Crystals of the NiAs type, calculated lattice parameter c, mean nearest-neighbour distance and formation energy

The table below holds lattice parameter c, mean nearest-neighbour distance and formation energy for 8 crystals of the NiAs type. All values were calculated with PET-OMat-S using UPET.

```
crystal	c (Å)	mean nearest-neighbour distance (Å)	formation energy (eV/atom)
CoPt	8.5553	2.65	-0.0379
ZrSe	7.5768	2.77	-1.3028
InSe	7.2587	2.99	-0.3995
ZrSi	6.8049	2.76	-0.4965
PdTe	5.7117	2.82	-0.3666
BAs	5.4665	2.33	1.0278
MnAs	5.2692	2.52	-0.2510
CoSb	5.2098	2.59	-0.1426
```

InSe has the largest mean nearest-neighbour distance in the table, 2.99 Å. BAs has the smallest, 2.33 Å. Where the mean nearest-neighbour distance is larger, the formation energy is mostly lower. CoPt and MnAs go against the trend. Mean nearest-neighbour distance: 2.65 Å and 2.52 Å. Formation energy: -0.0379 eV/atom and -0.2510 eV/atom, so the formation energy of CoPt is higher.